Calculated volume per atom and Debye temperature for crystals of space group Pm-3m

The table lists the volume per atom and Debye temperature of 9 crystals of space group Pm-3m, as calculated with PBEsol in VASP.

| crystal | volume per atom (Å³) | elastic Debye temperature (K) |
|---|---|---|
| Ba3SnO | 31.287 | 228 |
| Na3LiI4 | 31.282 | 169 |
| Cd3PbTe4 | 28.572 | 192 |
| S | 16.422 | 319 |
| Sr3VO4 | 15.150 | 478 |
| Ca3PbF8 | 14.264 | 378 |
| MgCd3O4 | 12.378 | 412 |
| Zr3InN4 | 12.149 | 559 |
| GaFe3C | 10.289 | 560 |

Among the crystals listed, the volume per atom is largest for Ba3SnO at 31.287 Å³ and smallest for GaFe3C at 10.289 Å³. A tendency is seen for the Debye temperature to be lower in crystals whose volume per atom is larger. This does not hold for Ba3SnO and Na3LiI4. The volume per atom of Ba3SnO is larger, 31.287 Å³ against 31.282 Å³, while its Debye temperature is higher, 228 K against 169 K.